### Computed Poisson's ratio and bulk modulus of crystals that contain nitrogen

For 14 crystals that contain nitrogen the Poisson's ratio and bulk modulus were computed with MACE-MPA-0, using MACE, and the results are listed below.

```
crystal    structure  Poisson's ratio  bulk modulus (GPa)
TaNbN2            Pm            0.370                 347
In3SbN2         Imm2            0.366                  79
Zr3Sn3N8        Imm2            0.326                 147
HfNb2CN2        P3m1            0.322                 311
TiAlN2         P-4m2            0.319                 183
Hf2SiN4         Imma            0.302                 207
Al3PN2          P3m1            0.299                 141
HfMoCN           R3m            0.296                 242
WMo2N3          C2/m            0.284                 431
Ga6PN5          P31m            0.245                 115
YScIn2N4        Imma            0.241                 159
YSc3In2N6       Pmmm            0.230                 178
TiN        NiAs type            0.221                 264
Li2ZrN2        P-3m1            0.198                 145
```

I could not see any consistent connection between the Poisson's ratios and the bulk moduli in this set. Compare TaNbN2 with In3SbN2: the Poisson's ratio is 0.370 versus 0.366, nearly equal, but the bulk modulus is 347 GPa versus 79 GPa.